**Calculated values of band gap, ionisation energy and electron affinity for films that contain tellurium**

We calculated the band gap, ionisation energy and electron affinity of 7 films that contain tellurium with PBE0@PBE as implemented in GPAW, and the values are collected in the table. Structural relaxation had been carried out beforehand with PBEsol, and those structures were used without change.

```
crystal,crystal structure,film,band gap (eV),ionisation energy (eV),electron affinity (eV)
MgCdTe2(11-20),P3m1,9.2 Å,3.5,6.48,2.955
ZnTe(10-10),wurtzite,7.4 Å,3.3,6.05,2.723
Cd4HgTe5(100),I-4,5.1 Å,3.1,6.19,3.129
ZnCd3HgTe5(010),Cm,6.8 Å,2.8,5.98,3.182
Ge3TeSeS(11-20),P3m1,4.0 Å,2.3,5.60,3.314
SiTe2(110),I-42d,6.7 Å,2.3,5.85,3.589
Ge2TeS(010),Cm,8.0 Å,1.8,5.33,3.533
```

- Among these crystals, the electron affinity reached its maximum of 3.589 eV for SiTe2(110) and its minimum of 2.723 eV for ZnTe(10-10).
- The band gap tended to be smaller where the electron affinity was larger, with some exceptions.
- Compared with ZnTe(10-10), MgCdTe2(11-20) had a larger electron affinity (2.955 eV against 2.723 eV) but a larger band gap (3.5 eV against 3.3 eV), contrary to the trend.